## Calculated substitution energy and maximum gap near the Fermi level of point defects in crystals that contain lithium

Below are 16 point defects in crystals that contain lithium, each with its substitution energy and maximum gap near the Fermi level as calculated with PBEsol in VASP 6.6.1.

| crystal | crystal structure | defect | substitution energy (eV) | max. gap near the Fermi level (eV) |
|---|---|---|---|---|
| LiAlO2 | P4_12_12 | Na-doped, cell of 32 atoms | 1.02 | 4.449 |
| Li2O | Pnma | Rb-doped, cell of 48 atoms | 3.74 | 4.682 |
| KLiNb2O6 | C2 | Ti-doped, cell of 30 atoms | 1.29 | 2.537 |
| NaLiAg2Cl4 | Pmm2 | Cd-doped, cell of 32 atoms | 2.98 | 1.215 |
| LiNbO3 | R3c | Pd-doped, cell of 40 atoms | 9.99 | 1.351 |
| LiTa2AgO6 | R3 | Mo-doped, cell of 40 atoms | 3.74 | 1.249 |
| LiBr | rock salt | S-doped, cell of 32 atoms | 2.96 | 4.734 |
| LiNbO2 | P6_3/mmc | Na-doped, cell of 32 atoms | 1.01 | 1.667 |
| LiGaS2 | P-3m1 | Br-doped, cell of 36 atoms | 0.22 | 1.405 |
| LiMgP | half-Heusler | Si-doped, cell of 48 atoms | 2.82 | 1.120 |
| LiGaO2 | R-3m | N-doped, cell of 28 atoms | 5.21 | 2.862 |
| LiTaO3 | R3c | Hf-doped, cell of 40 atoms | 1.13 | 3.330 |
| Li7TaO6 | R3 | Na-doped, cell of 28 atoms | 1.41 | 4.352 |
| LiIn2AgTe4 | I-4 | Cd-doped, cell of 32 atoms | 1.67 | 0.576 |
| Li2NbAsO6 | R3 | Mo-doped, cell of 40 atoms | 2.80 | 2.191 |
| Li2BrCl | Imma | I-doped, cell of 32 atoms | 0.86 | 4.574 |

The maximum gap near the Fermi level does not follow the substitution energy in any clear way here. The maximum gap near the Fermi level ranges from 0.576 eV for Cd-doped LiIn2AgTe4 to 4.734 eV for S-doped LiBr. The defect energies refer to neutral defects, with atoms exchanged with the pure elements.